### Crystals that contain aluminium: minimum direct gaps

This table covers 8 crystals that contain aluminium. It gives their minimum direct gaps, calculated with LDA. The program was GPAW 26.7.0 with local orbitals. Unlike the other columns, the mean atomic mass follows from the formula.

```
crystal    structure  minimum direct gap (eV)  mean atomic mass (u)
ZnAlInS4         I-4                     2.19                 47.92
ZnAlBiS4         I-4                     1.76                 61.37
ZnAlGaS4         I-4                     2.79                 41.48
Al2InBP4          Pm                     0.71                 37.94
ZnAlBS4          I-4                     3.11                 33.06
GaAlSb2           Cm                     0.33                 85.06
Al2InBAs4         Pm                     0.54                 59.91
GaAl3As4          Cm                     1.03                 56.29
```

As a rule, the minimum direct gap is smaller where the mean atomic mass is higher. The rule is not strict. Not every pair fits. For ZnAlInS4 the mean atomic mass is 47.92 u and the minimum direct gap is 2.19 eV. For Al2InBP4 they are 37.94 u and 0.71 eV. The minimum direct gap of ZnAlInS4 is larger, although its mean atomic mass is higher. ZnAlBS4 has the largest minimum direct gap in the table, 3.11 eV. GaAlSb2 has the smallest minimum direct gap, 0.33 eV.